**Effective hole mass, effective electron mass and minimum direct gap for a set of crystals that contain bromine**

The following table covers 17 crystals that contain bromine. The effective hole mass, effective electron mass and minimum direct gap given there were calculated in VASP with PBEsol. Please bear in mind that some of these crystals exist only on paper, and calculations of this kind cannot show whether all of them can be made.

| crystal | structure | hole mass (mₑ) | electron mass (mₑ) | minimum direct gap (eV) |
|---|---|---|---|---|
| Mg4GeBr4 | P-43m | 0.296 | 0.102 | 0.62 |
| Cs4SnPb3Br12 | Im-3m | 0.106 | 0.170 | 1.07 |
| NaAg2IBr2 | P3m1 | 0.768 | 0.218 | 1.24 |
| CsRbTl2BrCl5 | Imm2 | 0.556 | 0.253 | 1.33 |
| KPbBr3 | cubic perovskite | 0.132 | 0.190 | 1.43 |
| Tl2IBr | P4/mmm | 0.293 | 0.307 | 1.48 |
| CsPbBr3 | Amm2 | 0.206 | 0.218 | 1.64 |
| K2TeBr6 | Fm-3m | 1.539 | 0.342 | 2.10 |
| ZrZnBr6 | R-3 | 0.668 | 0.839 | 2.15 |
| MgInBr3 | Pnma | 0.807 | 0.496 | 2.15 |
| Sc2BiBrO4 | P4/mmm | 1.228 | 0.844 | 2.35 |
| NaAgBr2 | P4/mmm | 0.568 | 0.219 | 2.51 |
| Pb2CBr2O3 | P4/mbm | 0.843 | 0.514 | 2.70 |
| BaSrLi2Br6 | P4/mmm | 0.723 | 0.298 | 3.37 |
| Na4BrCl3 | P4/mmm | 0.861 | 0.340 | 3.38 |
| Cs3Rb2I3Br2 | I4/mmm | 1.082 | 0.354 | 3.67 |
| K5Br2Cl3 | R-3m | 1.832 | 0.407 | 4.51 |

- The effective hole mass and the effective electron mass tend to rise together: crystals with a larger effective hole mass mostly show a larger effective electron mass.
- An exception can be seen in K2TeBr6, whose effective hole mass (1.539 mₑ) is larger than that of ZrZnBr6 (0.668 mₑ), while its effective electron mass (0.342 mₑ) is smaller than that of ZrZnBr6 (0.839 mₑ).
- A further exception concerns NaAg2IBr2 and Tl2IBr: NaAg2IBr2 has the larger effective hole mass of the two (0.768 mₑ against 0.293 mₑ), yet its effective electron mass is smaller than that of Tl2IBr (0.218 mₑ against 0.307 mₑ).
- The effective electron mass is largest for Sc2BiBrO4 and smallest for Mg4GeBr4, at 0.844 mₑ and 0.102 mₑ.